# Maximum gap near the Fermi level and maximum shift of a host atom of point defects in crystals that contain oxygen: calculated values

The following table holds the maximum gap near the Fermi level and maximum shift of a host atom of 13 point defects in crystals that contain oxygen. The values come from calculations in the unnamed code with rVV10.

```json
[
  {"crystal": "HgO", "crystal structure": "Pnma", "defect": "Hg interstitial, cell of 33 atoms", "max. gap near the Fermi level (eV)": 0.514, "max. shift of a host atom (Å)": 0.7},
  {"crystal": "Sn2O3", "crystal structure": "C2/m", "defect": "O vacancy (site 1 of 3), cell of 29 atoms", "max. gap near the Fermi level (eV)": 0.676, "max. shift of a host atom (Å)": 0.4},
  {"crystal": "SnPbO2", "crystal structure": "I-4m2", "defect": "Pb vacancy, cell of 31 atoms", "max. gap near the Fermi level (eV)": 0.781, "max. shift of a host atom (Å)": 0.2},
  {"crystal": "WMoO6", "crystal structure": "Pm", "defect": "O vacancy (site 6 of 6), cell of 31 atoms", "max. gap near the Fermi level (eV)": 0.792, "max. shift of a host atom (Å)": 0.5},
  {"crystal": "GeSnO4", "crystal structure": "P-3m1", "defect": "Ge vacancy, cell of 23 atoms", "max. gap near the Fermi level (eV)": 0.990, "max. shift of a host atom (Å)": 0.2},
  {"crystal": "CrO3", "crystal structure": "Ama2", "defect": "O vacancy (site 3 of 3), cell of 31 atoms", "max. gap near the Fermi level (eV)": 1.061, "max. shift of a host atom (Å)": 1.9},
  {"crystal": "Cu2SO4", "crystal structure": "Fddd", "defect": "O vacancy, cell of 27 atoms", "max. gap near the Fermi level (eV)": 1.080, "max. shift of a host atom (Å)": 0.3},
  {"crystal": "MgGeSn2O4", "crystal structure": "Pm", "defect": "Ge-on-Sn antisite (site 2 of 2), cell of 32 atoms", "max. gap near the Fermi level (eV)": 1.086, "max. shift of a host atom (Å)": 0.1},
  {"crystal": "SnO", "crystal structure": "Pmn2_1", "defect": "O interstitial, +2.4% biaxial strain in the (010) plane, cell of 33 atoms", "max. gap near the Fermi level (eV)": 1.250, "max. shift of a host atom (Å)": 0.4},
  {"crystal": "Bi2SeO5", "crystal structure": "Aem2", "defect": "O vacancy (site 5 of 6), cell of 31 atoms", "max. gap near the Fermi level (eV)": 1.564, "max. shift of a host atom (Å)": 0.3},
  {"crystal": "AgCNO", "crystal structure": "Cmcm", "defect": "N-on-C antisite, cell of 32 atoms", "max. gap near the Fermi level (eV)": 1.923, "max. shift of a host atom (Å)": 0.8},
  {"crystal": "MgH2O2", "crystal structure": "P-3m1", "defect": "Mg vacancy, cell of 44 atoms", "max. gap near the Fermi level (eV)": 4.037, "max. shift of a host atom (Å)": 0.3},
  {"crystal": "MgO", "crystal structure": "rock salt", "defect": "Li interstitial, cell of 55 atoms", "max. gap near the Fermi level (eV)": 4.481, "max. shift of a host atom (Å)": 0.2}
]
```

The maximum shift of a host atom is largest for the O vacancy in CrO3, at 1.9 Å, and smallest for the Ge-on-Sn antisite in MgGeSn2O4, at 0.1 Å. No consistent trend connects the maximum shift of a host atom with the maximum gap near the Fermi level here.